We calculate the mean nearest-neighbour distance and minimum direct gap of 12 crystals that contain hafnium with PBEsol, using VASP 6.6.1, and collect the results below. The mean atomic mass column reflects the formula of each crystal, not a computed value. The calculations say nothing about whether each of these crystals can be made. Some of them exist only on paper.

```
crystal,structure,mean atomic mass (u),mean nearest-neighbour distance (Å),minimum direct gap (eV)
ZrHfS4,Cmmm,66.3,2.50,0.2
HfAg2PbS4,C2/m,91.2,2.61,0.4
MgHfO3,cubic perovskite,50.2,2.18,1.2
HfAg4Se2S2,P-42_1m,92.4,2.50,1.2
Ce2HfO6,I4/mmm,61.6,2.26,2.1
ZrHf2GeO8,Cmmm,54.1,1.98,2.4
Ca2ZrHfO6,Fm-3m,44.6,2.20,3.4
BaSrZrHfO6,P4/mmm,59.1,2.23,3.6
CaHf2PbO6,R3m,70.0,2.09,3.9
ZrHfSi2O8,I-4,37.8,1.74,4.5
HfSiO4,C2,45.1,1.70,4.9
HfSiO4,P6_3mc,45.1,1.68,4.9
```

The 3 crystals that contain sulfur have a mean minimum direct gap of 0.6 eV, the others 3.4 eV. Crystals with a larger minimum direct gap mostly have a smaller mean nearest-neighbour distance. BaSrZrHfO6 and MgHfO3 go the other way. BaSrZrHfO6 has the larger minimum direct gap, 3.6 eV against 1.2 eV, and still its mean nearest-neighbour distance is larger, 2.23 Å against 2.18 Å.